**Films with (001) faces: ionisation energy, minimum direct gap and electron affinity**

For 7 films with (001) faces, the ionisation energy, minimum direct gap and electron affinity were calculated in GPAW at the HSE06@PBE level and are listed in the table. The crystal structures were relaxed beforehand with r2SCAN.

```
crystal,crystal structure,film,ionisation energy (eV),minimum direct gap (eV),electron affinity (eV)
NaH(001),rock salt,14.3 Å,4.92,4.76,0.828
KNaTe(001),Pnma,4.6 Å,3.67,2.48,1.184
Na4ZnCdS4(001),I222,10.9 Å,5.57,3.14,2.429
YAsO4(001),I4_1/a,5.6 Å,8.71,5.81,2.902
InCl(001),Cmcm,15.8 Å,5.31,2.29,3.164
AuTeI(001),P2_1/c,14.3 Å,6.42,1.65,4.762
SnO2(001),Pbcn,5.3 Å,8.64,2.39,6.245
```

YAsO4(001) has the highest ionisation energy, at 8.71 eV. KNaTe(001) has the lowest, at 3.67 eV. There is a general tendency for the ionisation energy to be higher in crystals where the electron affinity is larger. Compare AuTeI(001) and YAsO4(001): the electron affinity of AuTeI(001) is larger (4.762 eV against 2.902 eV), while its ionisation energy of 6.42 eV is lower than the 8.71 eV of YAsO4(001). Crystals that contain sodium (3 of them) average 4.72 eV in ionisation energy, compared with 7.27 eV for the remaining entries.